### Change in volume per atom, density of states near the Fermi level and distance to the site's neighbours of germanium-doped crystals

Listed here are 13 germanium-doped crystals with their change in volume per atom, density of states near the Fermi level and distance to the site's neighbours, as calculated with HISS in the unnamed code.

| crystal | crystal structure | defect | change in volume (%) | DOS within 0.4 eV of the Fermi level (states/eV per atom) | mean distance to neighbours (Å) |
|---|---|---|---|---|---|
| YC2 | I4/mmm | Ge-doped, cell of 24 atoms | 3.5 | 0.219 | 1.791 |
| HfNi2Si2 | I4/mmm | Ge-doped, cell of 45 atoms | 0.4 | 0.301 | 2.303 |
| AlGa8Ni6 | R-3 | Ge-doped, cell of 30 atoms | -0.1 | 0.200 | 2.375 |
| AlCo | CsCl type | Ge-doped, cell of 32 atoms | 0.1 | 0.313 | 2.400 |
| Co3Si | P6_3/mmc | Ge-doped, cell of 24 atoms | 1.0 | 0.453 | 2.430 |
| YSi2 | I4_1/amd | Ge-doped, cell of 30 atoms | 0.8 | 0.334 | 2.442 |
| Ti2SbP | P6_3/mmc | Ge-doped, cell of 32 atoms | -1.1 | 0.335 | 2.693 |
| Ti10Ga6C | P-31m | Ge-doped, cell of 51 atoms | -0.2 | 0.555 | 2.812 |
| TiAl2 | I4_1/amd | Ge-doped, cell of 24 atoms | -0.5 | 0.324 | 2.816 |
| Nb3In | Pm-3n | Ge-doped, cell of 32 atoms | -1.0 | 0.970 | 2.847 |
| Nb3Sn | Pm-3n | Ge-doped, cell of 32 atoms | -1.0 | 0.859 | 2.857 |
| InAs | rock salt | Ge-doped, cell of 32 atoms | 0.5 | 0.431 | 2.889 |
| InTe | rock salt | Ge-doped, cell of 32 atoms | -0.6 | 0.364 | 3.028 |

- A higher density of states near the Fermi level mostly goes with a larger distance to the site's neighbours in this table.
- The tendency does not hold for Ge-doped Co3Si and Ge-doped TiAl2: with 0.453 states/eV per atom the density of states near the Fermi level of Ge-doped Co3Si is higher than the 0.324 states/eV per atom of Ge-doped TiAl2, while the distance to the site's neighbours of Ge-doped Co3Si, 2.430 Å, is smaller than that of Ge-doped TiAl2, 2.816 Å.
- Likewise, Ge-doped Ti10Ga6C runs against the tendency when set beside Ge-doped InTe: its density of states near the Fermi level is higher (0.555 states/eV per atom against 0.364 states/eV per atom), while its distance to the site's neighbours is smaller (2.812 Å against 3.028 Å).
- Taking only the 3 crystals that contain aluminium, I get a mean density of states near the Fermi level of 0.279 states/eV per atom. For the rest the mean is 0.482 states/eV per atom.